### Computed formation energy, lattice parameter b, volume per atom and density for crystals of space group Pm that contain nitrogen

The table below gives calculated values of the formation energy, lattice parameter b, volume per atom and density for 8 crystals of space group Pm that contain nitrogen. All calculations used PET-OMAD-S as implemented in UPET.

\begin{tabular}{lrrrr}
\hline
crystal & formation energy (eV/atom) & b (Å) & volume per atom (Å³) & density (g/cm³) \\
\hline
ZnIn2SnN4 & -0.012 & 3.4581 & 14.5 & 6.7 \\
GaIn3As3N & -0.096 & 3.9962 & 23.2 & 5.8 \\
ZnGa2SnN4 & -0.301 & 3.2784 & 12.4 & 6.4 \\
Zn3In2Si3N8 & -0.499 & 3.1296 & 11.6 & 5.6 \\
ZnAl2SnN4 & -0.718 & 3.2372 & 11.9 & 5.1 \\
YAlIn2N4 & -0.723 & 3.4702 & 14.6 & 5.7 \\
ScAl2BN4 & -1.220 & 3.1035 & 10.2 & 3.4 \\
Sr3CaBr2N2 & -1.454 & 3.8331 & 22.8 & 4.5 \\
\hline
\end{tabular}

The order of the crystals by volume per atom is identical to their order by lattice parameter b.